# Band gap on the k-point mesh and maximum atomic spin moment in a set of crystals of space group Pnma that contain oxygen

Below are the band gap on the k-point mesh and maximum atomic spin moment of 10 crystals of space group Pnma that contain oxygen. We calculated them with r2SCAN, using VASP 6.6.1. The structures were relaxed beforehand with PBE+U. Zero stands for any gap under 0.1 eV. One column is different: the mean atomic mass is taken from the formula, not from the calculations.

```
crystal,mean atomic mass (u),gap on the k-point mesh (eV),max. spin moment of an atom (μB)
SrCoGeO4,40.45,1.82,2.7
Cs2CoSnO3,70.21,1.47,2.5
BaYNiO4,49.85,0.13,0.9
LiFeAsO4,28.81,0.64,3.6
KVCoO4,30.42,1.45,2.6
TiMnTlO4,53.03,1.46,3.7
CoBiO3,63.18,0.62,2.9
MnAlGeO4,31.22,0.69,4.5
SrVInO4,45.34,0.00,1.9
CoIO4,41.64,0.69,2.8
```

The largest band gap on the k-point mesh belongs to SrCoGeO4, with 1.82 eV. The smallest band gap on the k-point mesh belongs to SrVInO4, with 0.00 eV. Do not look for a pattern between band gap on the k-point mesh and maximum atomic spin moment here. The table shows none. Split the table in two. The 5 crystals that contain cobalt have a mean band gap on the k-point mesh of 1.21 eV. The others have a mean of 0.58 eV.